Results for crystals of the Cu3Au type that contain platinum: shear modulus and lattice parameter a

We calculated the shear modulus and lattice parameter a of 14 crystals of the Cu3Au type that contain platinum with MACE-MPA-0 in MACE 0.3.16. The table reports the results.

| crystal | shear modulus (GPa) | a (Å) |
|---|---|---|
| NiPt3 | 76 | 3.8817 |
| AlPt3 | 86 | 3.9230 |
| Al3Pt | 26 | 3.8931 |
| PtW3 | 93 | 3.9769 |
| PtMo3 | 80 | 3.9718 |
| FePt3 | 100 | 3.9110 |
| PtIr3 | 173 | 3.8784 |
| ZnPt3 | 65 | 3.9270 |
| PtRu3 | 189 | 3.8453 |
| MnPt3 | 91 | 3.9293 |
| PdPt3 | 58 | 3.9611 |
| Ni3Pt | 93 | 3.6555 |
| CuPt3 | 75 | 3.8886 |
| Fe3Pt | 48 | 3.7407 |

The lattice parameter a and the shear modulus show no clear relation in this table. The shear modulus ranges from 26 GPa for Al3Pt to 189 GPa for PtRu3. PtIr3 and CuPt3 match closely in lattice parameter a, at 3.8784 Å and 3.8886 Å respectively. Their shear moduli, 173 GPa and 75 GPa, do not.